Notes on formation energy, density and lattice parameter a of crystals of space group P6_3mc that contain phosphorus

For 7 crystals of space group P6_3mc that contain phosphorus I calculated the formation energy, density and lattice parameter a with SevenNet-0, using SevenNet 0.13.0. The results are in the table.

```
crystal   formation energy (eV/atom)  density (g/cm³)  a (Å)
CaIn2BiP                     −0.3929              5.6   4.28
Ba3GaPO7                     −2.6294              4.6   6.00
Ba3AlPO7                     −2.8320              4.4   5.94
Ba3BPO7                      −2.8745              4.6   5.60
CaIn2SbP                     −0.4821              4.8   4.29
CaIn2AsP                     −0.6016              4.7   4.16
K2NaP                        −0.2296              1.7   5.60
```

The lattice parameter a ranges from 4.16 Å for CaIn2AsP to 6.00 Å for Ba3GaPO7. On the whole, the density is lower where the lattice parameter a is larger.

An exception is Ba3GaPO7: its lattice parameter a is larger than that of K2NaP (6.00 Å against 5.60 Å), yet its density is higher (4.6 g/cm³ against 1.7 g/cm³). Going down the group in the series Ba3BPO7 5.60 Å, Ba3AlPO7 5.94 Å, Ba3GaPO7 6.00 Å, the lattice parameter a rises at every step.